### Defect formation energy, maximum shift of a host atom and outward shift of the neighbours for a set of point defects in crystals that contain silicon

This table holds 7 point defects in crystals that contain silicon. The defect formation energy, maximum shift of a host atom and outward shift of the neighbours shown for each were calculated with PBEsol in GPAW 26.7.0.

```json
[
  {"crystal": "Si2GeSn", "crystal structure": "Pmm2", "defect": "Ge-on-Sn antisite (site 2 of 2), cell of 24 atoms", "defect formation energy (eV)": -0.18, "max. shift of a host atom (Å)": 0.1, "mean outward shift of neighbours (Å)": -0.132},
  {"crystal": "Hf3Si3P8", "crystal structure": "C2", "defect": "P vacancy (site 4 of 4), cell of 27 atoms", "defect formation energy (eV)": 1.28, "max. shift of a host atom (Å)": 0.3, "mean outward shift of neighbours (Å)": 0.103},
  {"crystal": "Si4GeC", "crystal structure": "Imm2", "defect": "C-on-Si antisite (next to 1 C), cell of 30 atoms", "defect formation energy (eV)": 1.41, "max. shift of a host atom (Å)": 0.3, "mean outward shift of neighbours (Å)": -0.332},
  {"crystal": "Si2Ge3Sn", "crystal structure": "I-4m2", "defect": "Si vacancy, cell of 29 atoms", "defect formation energy (eV)": 2.13, "max. shift of a host atom (Å)": 0.6, "mean outward shift of neighbours (Å)": -0.430},
  {"crystal": "SiGe", "crystal structure": "I-4m2", "defect": "Ge vacancy (next to 4 Ge), cell of 29 atoms", "defect formation energy (eV)": 2.52, "max. shift of a host atom (Å)": 0.5, "mean outward shift of neighbours (Å)": -0.407},
  {"crystal": "MoSi3C4", "crystal structure": "P3m1", "defect": "Mo vacancy, cell of 31 atoms", "defect formation energy (eV)": 2.88, "max. shift of a host atom (Å)": 0.2, "mean outward shift of neighbours (Å)": 0.139},
  {"crystal": "W2MoSi6", "crystal structure": "Fmmm", "defect": "Si vacancy (next to 1 Mo, 5 Si and 4 W), cell of 26 atoms", "defect formation energy (eV)": 3.06, "max. shift of a host atom (Å)": 0.1, "mean outward shift of neighbours (Å)": -0.012}
]
```

- A mean maximum shift of a host atom of 0.4 Å holds for the 4 crystals that contain germanium, and one of 0.2 Å for all others.
- A larger maximum shift of a host atom tends to come with a smaller outward shift of the neighbours here, although the pattern is not strict.
- There are exceptions, such as the P vacancy in Hf3Si3P8 and the Ge-on-Sn antisite in Si2GeSn: the P vacancy in Hf3Si3P8 has the larger maximum shift of a host atom (0.3 Å against 0.1 Å), yet its outward shift of the neighbours is larger (0.103 Å against -0.132 Å).